Below are density, maximum zone-centre phonon frequency without LO shift, mean nearest-neighbour distance and formation energy of 14 crystals that contain mercury. The values come from SevenNet-l3i5 calculations run in SevenNet 0.13.0.

| crystal | density (g/cm³) | max. phonon at Γ, no LO shift (cm⁻¹) | mean nearest-neighbour distance (Å) | formation energy (eV/atom) |
|---|---|---|---|---|
| AuHgPb8 (C222) | 11.155 | 83.7 | 3.030 | -0.005 |
| AuHgSn8 (C222) | 8.116 | 126.4 | 2.921 | -0.005 |
| AuHgGe8 (C222) | 7.734 | 181.0 | 2.637 | 0.188 |
| HgPbSeS (R3m) | 8.396 | 189.0 | 2.904 | -0.268 |
| Hg5TeSe2S2 (Imm2) | 7.402 | 232.4 | 2.657 | -0.161 |
| Co6HgSn (R-3m) | 10.665 | 243.9 | 2.555 | 0.242 |
| Cd2Hg2SeS3 (Cm) | 6.030 | 261.6 | 2.603 | -0.396 |
| CaMg2HgSe4 (R3m) | 5.363 | 262.5 | 2.834 | -1.069 |
| SrHg2Si2 (Imm2) | 7.754 | 305.1 | 2.676 | -0.147 |
| ZnHgS2 (P3m1) | 5.827 | 309.5 | 2.425 | -0.435 |
| AlInHgTe2Se2 (C2) | 5.582 | 328.3 | 2.584 | -0.463 |
| Cu2HgSiTeSeS2 (Cm) | 5.693 | 450.3 | 2.332 | -0.276 |
| MgHgF4 (Cmmm) | 5.821 | 467.1 | 2.076 | -2.457 |
| RbHg2BO3F2 (R32) | 5.032 | 1195.8 | 1.922 | -1.553 |

- The table shows mean nearest-neighbour distance falling as maximum zone-centre phonon frequency without LO shift rises. Crystals with a higher maximum zone-centre phonon frequency without LO shift mostly have a smaller mean nearest-neighbour distance.
- CaMg2HgSe4 and AuHgGe8 go against this tendency. CaMg2HgSe4 has the higher maximum zone-centre phonon frequency without LO shift (262.5 cm⁻¹ against 181.0 cm⁻¹), yet its mean nearest-neighbour distance is larger: 2.834 Å against 2.637 Å.
- A further case runs against the trend. Co6HgSn has a maximum zone-centre phonon frequency without LO shift of 243.9 cm⁻¹ and a mean nearest-neighbour distance of 2.555 Å, while SrHg2Si2 has 305.1 cm⁻¹ and 2.676 Å, so SrHg2Si2 has the higher maximum zone-centre phonon frequency without LO shift of the two, yet its mean nearest-neighbour distance is larger.
- Maximum zone-centre phonon frequency without LO shift is highest for RbHg2BO3F2, at 1195.8 cm⁻¹, and lowest for AuHgPb8, at 83.7 cm⁻¹.
- In the series AuHgGe8 181.0 cm⁻¹, AuHgSn8 126.4 cm⁻¹, AuHgPb8 83.7 cm⁻¹, each step down the group gives a lower value of maximum zone-centre phonon frequency without LO shift.